Below you'll find the density of states near the Fermi level and work function of 6 sheets that contain niobium. Everything was calculated in VASP at the LDA level. The geometries come from an earlier relaxation with r2SCAN+D3(BJ).

```
crystal	form	DOS within 0.2 eV of the Fermi level (states/eV per atom)	work function (eV)
NbMoS4	2 layers	0.533	6.31
NbW2S6	single layer	0.343	6.02
HfTaNb2S8	2 layers	0.386	5.74
Nb2PdSe2S4	2 layers	0.180	5.62
NbS2	single layer	0.910	6.33
Nb2PdS6	single layer	0.179	5.86
```

Of all the crystals listed, NbS2 comes out with the highest density of states near the Fermi level, 0.910 states/eV per atom, while Nb2PdS6 has the lowest, 0.179 states/eV per atom. There's a general trend here: the larger the work function, the higher the density of states near the Fermi level, more or less. It doesn't hold for NbW2S6 compared with HfTaNb2S8. Its work function is larger (6.02 eV against 5.74 eV), yet its density of states near the Fermi level, at 0.343 states/eV per atom, is lower than that of HfTaNb2S8, at 0.386 states/eV per atom. NbMoS4 and NbS2 have nearly the same work function, 6.31 eV and 6.33 eV, but their density of states near the Fermi level differs clearly: 0.533 states/eV per atom against 0.910 states/eV per atom.